Calculated effective electron mass and minimum direct gap of crystals of four elements

For 17 crystals of four elements, the effective electron mass and minimum direct gap given below were obtained from PBE+D4 calculations carried out in VASP. The calculations were performed on structures relaxed beforehand with PBEsol. No calculation is needed for the mean atomic mass, which follows from the composition given by the formula.

| crystal | structure | electron mass (mₑ) | minimum direct gap (eV) | mean atomic mass (u) |
|---|---|---|---|---|
| MgCd4Te2Se3 | R3m | 0.079 | 0.409 | 96.61 |
| MgZn4Te2Se3 | R3m | 0.117 | 0.829 | 77.79 |
| Ag6HS2Cl | C2 | 0.319 | 1.429 | 74.78 |
| Ag2HIO | Pnma | 0.298 | 1.486 | 71.93 |
| AlIn5AsP5 | P3m1 | 0.060 | 0.538 | 69.24 |
| LaIn2BiO6 | R32 | 0.654 | 2.103 | 67.35 |
| BaSrNF | R3m | 0.661 | 1.576 | 64.49 |
| Cu2HIO | Pnma | 0.227 | 0.649 | 54.20 |
| LaAl2BiO6 | R32 | 0.323 | 2.887 | 49.78 |
| MgZnCd2O4 | Pm | 0.152 | 0.587 | 47.31 |
| Na2HIO | Pnma | 0.394 | 3.443 | 37.98 |
| K6HS2Cl | C2 | 0.687 | 2.268 | 33.52 |
| MgAl4HgO8 | F-43m | 0.297 | 2.498 | 32.92 |
| MgAlInO4 | R3m | 0.309 | 2.892 | 32.87 |
| Na6HS2Cl | C2 | 0.499 | 2.752 | 23.85 |
| MgZnAl4O8 | F-43m | 0.362 | 4.509 | 23.26 |
| Li6HS2Cl | C2 | 0.604 | 3.941 | 14.22 |

A larger minimum direct gap is, for most entries, accompanied by a lower mean atomic mass. One exception concerns Ag2HIO and MgZnCd2O4. The minimum direct gap is larger for Ag2HIO (1.486 eV) than for MgZnCd2O4 (0.587 eV), whereas the mean atomic mass is higher for Ag2HIO (71.93 u) than for MgZnCd2O4 (47.31 u). The largest minimum direct gap in the table belongs to MgZnAl4O8 (4.509 eV), the smallest minimum direct gap to MgCd4Te2Se3 (0.409 eV).